# Mean nearest-neighbour distance, band gap, effective hole mass and effective electron mass in a set of crystals of space group Cm

Here I have collected mean nearest-neighbour distance, band gap, effective hole mass and effective electron mass for 8 crystals of space group Cm. All values were calculated with PBEsol, using VASP. Measured band gaps are usually larger than those calculated with PBEsol.

```
crystal         mean nearest-neighbour distance (Å)  band gap (eV)  hole mass (mₑ)  electron mass (mₑ)
AlGa4BN6                                       1.80           2.49            0.57               0.260
Sc3AlGaBN6                                     1.85           1.87            0.68               0.667
HfTiW2N4O4                                     1.90           0.94            1.78               0.522
Ba3HfAl2O8                                     2.05           2.73            1.81               0.545
Al2Ga5InAs8                                    2.46           0.35            0.10               0.040
Al6Sb3AsP2                                     2.46           0.38            0.21               0.135
Al3In3Sb2As2P2                                 2.50           0.52            0.17               0.094
Tl3AsSe2S                                      2.65           0.33            0.29               0.280
```

Sc3AlGaBN6 has the largest effective electron mass here, at 0.667 mₑ, and Al2Ga5InAs8 the smallest, at 0.040 mₑ. There is a tendency for effective electron mass and effective hole mass to go up together, with some exceptions. The tendency does not hold for Sc3AlGaBN6 and HfTiW2N4O4. Although Sc3AlGaBN6 has the larger effective electron mass, 0.667 mₑ compared with 0.522 mₑ, its effective hole mass of 0.68 mₑ is smaller than the 1.78 mₑ of HfTiW2N4O4. The 4 crystals that contain arsenic have a mean effective electron mass of 0.137 mₑ, the others one of 0.499 mₑ.